Surface energy, work function and band gap in a set of films with (010) faces that contain nitrogen

For 18 films with (010) faces that contain nitrogen, the surface energy, work function and band gap were calculated with r2SCAN using GPAW 26.7.0. The results are collected in the following table.

```
crystal,crystal structure,film,surface energy (J/m²),work function (eV),band gap (eV)
Ti3MoN2(010),Imm2,6.2 Å,2.0,3.503,0.000
Ti2NbCN2(010),Imm2,6.4 Å,1.6,3.112,0.000
Zr2NbCN2(010),Imm2,9.0 Å,1.5,2.592,0.000
Hf4CN3(010),C2/m,8.0 Å,3.2,3.354,0.000
TaNbN2(010),Pmm2,13.2 Å,3.3,4.365,0.000
ZrNb2CN2(010),Immm,6.7 Å,1.5,2.772,0.000
Ta2MoCN2(010),Amm2,4.5 Å,3.6,4.355,0.000
ZrHfN2(010),C2/m,7.9 Å,2.7,4.010,0.000
Zr2HfN3(010),Immm,9.1 Å,1.7,1.955,0.000
HfTi3N2(010),Amm2,13.9 Å,2.3,3.614,0.000
Ti3CN2(010),Cmmm,19.1 Å,1.7,3.321,0.000
HfTi2CN2(010),Immm,4.4 Å,1.7,2.493,0.000
Ti2Mo2CN(010),Imm2,8.4 Å,2.1,3.792,0.000
Hf4CN(010),Cmmm,15.1 Å,2.3,3.459,0.000
ZrTiNbN3(010),Imm2,4.4 Å,1.4,2.587,0.000
HfTiN2(010),Pmmn,4.4 Å,1.6,2.698,0.000
Ta5NbC3N3(010),Amm2,13.6 Å,3.4,4.535,0.000
BaN2(010),C2/c,4.4 Å,0.7,1.526,0.000
```

- The highest surface energy in the table belongs to Ta2MoCN2(010) (3.6 J/m²), whereas the lowest surface energy is found for BaN2(010) (0.7 J/m²).
- The data suggest that work function and surface energy are linked, in the sense that a higher surface energy is mostly found together with a larger work function.
- The trend does not hold for all pairs. The work function of ZrNb2CN2(010) is larger than that of Zr2HfN3(010) (2.772 eV against 1.955 eV), but its surface energy is lower (1.5 J/m² against 1.7 J/m²).
- A similar work function does not imply a similar surface energy. For Hf4CN3(010) and Ti3CN2(010), the work function is 3.354 eV and 3.321 eV, respectively, while the surface energy is 3.2 J/m² and 1.7 J/m².